We calculate the volume per atom, density and band gap of 8 crystals that contain cadmium with r2SCAN, using GPAW, and collect the results in the table below.

| crystal | volume per atom (Å³) | density (g/cm³) | band gap (eV) |
|---|---|---|---|
| CdPb3 (Cu3Au type) | 29.1 | 10.487 | 0.0 |
| CdSiSbN (P3m1) | 21.1 | 5.442 | 0.0 |
| MgCdCu4 (I-4m2) | 14.2 | 7.606 | 0.0 |
| CdPt (P4/mmm) | 17.0 | 14.993 | 0.0 |
| ZnCd3Te4 (Cmmm) | 27.5 | 6.902 | 0.0 |
| MgCd2S3 (P6_3mc) | 24.4 | 3.909 | 2.1 |
| SrCdF4 (P4/mmm) | 14.5 | 5.251 | 4.8 |
| CdPbAs2 (I-42d) | 29.8 | 6.532 | 0.0 |

- You can see a tendency for the band gap to be smaller where the density is higher.
- Compare SrCdF4 and MgCd2S3: the density is 5.251 g/cm³ for SrCdF4 and 3.909 g/cm³ for MgCd2S3, while the band gap is 4.8 eV and 2.1 eV. So SrCdF4 has the higher density but a larger band gap.
- The density is highest for CdPt, at 14.993 g/cm³, and lowest for MgCd2S3, at 3.909 g/cm³.